### Computed maximum zone-centre phonon frequency without LO shift and density for crystals of space group Cm

The table covers 17 crystals of space group Cm. Each row gives the maximum zone-centre phonon frequency without LO shift and density as calculated with PET-OMat-S in UPET.

| crystal | max. phonon at Γ, no LO shift (cm⁻¹) | density (g/cm³) |
|---|---|---|
| Al5GaSb3P3 | 406.46 | 3.6 |
| Al8Sb3As5 | 360.43 | 3.8 |
| Al3Ga3P2N4 | 628.45 | 4.1 |
| Sc3CoBC3 | 1082.63 | 4.3 |
| Mg4Pb4SeS7 | 333.36 | 4.5 |
| MgZnCd2Te4 | 243.12 | 5.0 |
| AlIn4Sb5 | 280.72 | 5.2 |
| In4Te2SeS | 274.63 | 5.5 |
| Si4Ge7Pb3 | 363.18 | 5.6 |
| GeSn2C | 514.75 | 6.0 |
| In4AuSb5 | 159.13 | 6.0 |
| Ga3In3As2N4 | 560.65 | 6.0 |
| Ge2BiSb3Te8 | 155.10 | 6.6 |
| HfIn2WO7 | 888.71 | 6.8 |
| Ta2FeBiO8 | 810.79 | 8.0 |
| ZrHf2TiN4 | 559.90 | 10.1 |
| Ta3AlCo6Ir2 | 359.53 | 13.5 |

The density ranges from 3.6 g/cm³ for Al5GaSb3P3 up to 13.5 g/cm³ for Ta3AlCo6Ir2. There is no clear trend between the maximum zone-centre phonon frequency without LO shift and the density here.